I calculated the distance to the site's neighbours, substitution energy and change in volume per atom for 13 point defects in crystals that contain thallium with PBEsol, using VASP, and list the results below.

| crystal | crystal structure | defect | mean distance to neighbours (Å) | substitution energy (eV) | change in volume (%) |
|---|---|---|---|---|---|
| VTlO3 | Pbcm | P-doped, cell of 40 atoms | 2.232 | 4.7 | 2.0 |
| TlMo6Se8 | R-3 | Br-doped, cell of 30 atoms | 2.549 | -0.3 | 0.6 |
| Tl | hcp | Sn-doped, cell of 36 atoms | 3.412 | 0.0 | -0.3 |
| TlMo3Te3 | P6_3/m | In-doped, cell of 28 atoms | 3.517 | 0.3 | -0.5 |
| Hf2TlC | P6_3/mmc | N-doped, cell of 32 atoms | 2.243 | -1.7 | -0.6 |
| TlCl | rock salt | Pb-doped, cell of 32 atoms | 2.941 | 1.2 | -0.6 |
| Zr3Tl | Pm-3n | Ga-doped, cell of 32 atoms | 3.058 | -0.6 | -0.9 |
| BaMg2Tl | Heusler | Zn-doped, cell of 32 atoms | 3.177 | 0.6 | -1.0 |
| VTl3Se4 | I-43m | P-doped, cell of 32 atoms | 2.250 | 2.2 | -1.5 |
| Tl2BiSb | P4/mmm | S-doped, cell of 32 atoms | 3.357 | 0.2 | -1.7 |
| Ca2LiTl | Heusler | Ge-doped, cell of 32 atoms | 3.210 | -0.4 | -1.8 |
| Li6Tl5Cd | P3m1 | Zn-doped, cell of 36 atoms | 3.079 | 0.4 | -1.8 |
| TlBiSeS | R3m | Cd-doped, cell of 28 atoms | 2.871 | 0.8 | -2.1 |

The change in volume per atom ranges from -2.1 % for Cd-doped TlBiSeS to 2.0 % for P-doped VTlO3. In this set, knowing the distance to the site's neighbours of a crystal tells little about its change in volume per atom. Although the distance to the site's neighbours of P-doped VTlO3 (2.232 Å) is close to that of P-doped VTl3Se4 (2.250 Å), their values of change in volume per atom, 2.0 % and -1.5 %, are well separated.

Each defect is neutral, and its energy assumes that atoms are exchanged with the pure elements.